**Calculated values of transverse speed of sound, basal-plane phonon-limited resistivity at 300 K and density of states near the Fermi level for crystals that contain tungsten**

Calculations with PBEsol, performed in the unnamed code, yield the transverse speed of sound, basal-plane phonon-limited resistivity at 300 K and density of states near the Fermi level of the 11 crystals that contain tungsten listed below.

| crystal | structure | transverse speed of sound (km/s) | basal-plane phonon-limited resistivity at 300 K (μΩ cm) | DOS within 0.2 eV of the Fermi level (states/eV per atom) |
|---|---|---|---|---|
| TiCo6W | P-6m2 | 3.631 | 15 | 0.9 |
| ZrAlWC | P-6m2 | 3.504 | 55 | 0.5 |
| WMoN2 | P3m1 | 2.646 | 65 | 0.6 |
| ZrNb2WN4 | P3m1 | 4.132 | 59 | 0.4 |
| Ir3Ru3W2 | P-6m2 | 3.497 | 11 | 0.5 |
| TiWGe2 | P4mm | 3.025 | 14 | 0.5 |
| TaWMoP3 | P-6 | 3.688 | 21 | 0.3 |
| TaCo6W | P-6m2 | 3.363 | 18 | 0.9 |
| TiAlWC | P6_3mc | 3.964 | 16 | 0.4 |
| ZrVWC2 | R3m | 3.811 | 21 | 0.3 |
| TiW2 | CdI2 type | 2.437 | 14 | 1.0 |

A higher density of states near the Fermi level goes, as a rule, with a lower transverse speed of sound. Of TiCo6W and TiWGe2, it is TiCo6W that has the higher density of states near the Fermi level (0.9 states/eV per atom, against 0.5 states/eV per atom for TiWGe2). Its transverse speed of sound, however, is higher: 3.631 km/s against 3.025 km/s. Another case of this kind concerns ZrNb2WN4 and TaWMoP3. Although the density of states near the Fermi level of ZrNb2WN4 (0.4 states/eV per atom) is higher than that of TaWMoP3 (0.3 states/eV per atom), the transverse speed of sound of ZrNb2WN4, 4.132 km/s, is higher than the 3.688 km/s found for TaWMoP3. A mean transverse speed of sound of 3.816 km/s is found for the 3 crystals that contain zirconium, and one of 3.281 km/s for the rest.